For 12 crystals that contain fluorine, this entry gives volume per atom, density and maximum atomic spin moment as obtained from PBE+U calculations in SIESTA 5.4.2.

| crystal | volume per atom (Å³) | density (g/cm³) | max. spin moment of an atom (μB) |
|---|---|---|---|
| Na2LiFeF6 (P-3m1) | 13.1 | 2.83 | 4.3 |
| TiNiF6 (Fm-3m) | 15.1 | 3.02 | 1.8 |
| KNaCoF4 (I4mm) | 15.2 | 3.08 | 2.7 |
| KNaNiF4 (I4mm) | 14.7 | 3.17 | 1.8 |
| K2CoF4 (I4/mmm) | 15.9 | 3.18 | 2.7 |
| LiMnF4 (I4_1/amd) | 11.8 | 3.23 | 3.8 |
| K2NiF4 (I4/mmm) | 15.6 | 3.25 | 1.8 |
| LiFeF4 (I4_1/amd) | 11.6 | 3.32 | 4.4 |
| CsNaMnF6 (F-43m) | 17.7 | 3.38 | 2.9 |
| Rb2LiFeF6 (P-3m1) | 16.3 | 3.55 | 4.3 |
| Rb3MnF6 (I4/mmm) | 19.3 | 3.67 | 3.8 |
| Cs2LiFeF6 (P-3m1) | 18.0 | 4.08 | 4.3 |

The volume per atom and the density mostly rise together in this table. Against the trend, KNaCoF4 combines a larger volume per atom than LiFeF4 (15.2 Å³ versus 11.6 Å³) with a lower density (3.08 g/cm³ versus 3.32 g/cm³). Another exception is formed by TiNiF6 and LiMnF4, since TiNiF6 combines the larger volume per atom (15.1 Å³, versus 11.8 Å³ for LiMnF4) with a density that is lower (3.02 g/cm³, versus 3.23 g/cm³). Mean atomic mass in u, divided by volume per atom in Å³ and multiplied by 1.6605, gives the density in g/cm³. Similar volume per atom does not imply similar density: CsNaMnF6 (17.7 Å³, 3.38 g/cm³) and Cs2LiFeF6 (18.0 Å³, 4.08 g/cm³) show this.